For 11 crystals that contain yttrium I calculated the band gaps with vdW-DF-cx, using SIESTA. The results are in the table. All structures had been relaxed with r2SCAN first, and the calculations here were done on those. The mean atomic mass was not a result of the calculations but followed from the formula.

| crystal | structure | mean atomic mass (u) | band gap (eV) |
|---|---|---|---|
| YAlO3 | Imma | 32.8 | 4.32 |
| LaYAl2O6 | P4/mmm | 37.8 | 3.12 |
| LuYSi2O7 | C2/m | 39.3 | 4.78 |
| LuYSi2O7 | C2 | 39.3 | 4.79 |
| YCuO3 | cubic perovskite | 40.1 | 0.00 |
| LaYSc2O6 | P4/mmm | 41.4 | 2.58 |
| YAl2In2N5 | I-4m2 | 44.3 | 0.99 |
| YSc3In2N6 | Amm2 | 44.8 | 0.80 |
| Y2Sc2InN5 | Immm | 45.3 | 0.54 |
| Y4Zr3HfO14 | R-3m | 46.9 | 2.92 |
| YGa5Co | P4/mmm | 70.9 | 0.00 |

There was a general tendency for a larger band gap to go with a lower mean atomic mass. This did not hold for Y4Zr3HfO14 compared with YCuO3. With a larger band gap of 2.92 eV against 0.00 eV, Y4Zr3HfO14 still had a higher mean atomic mass, 46.9 u against 40.1 u.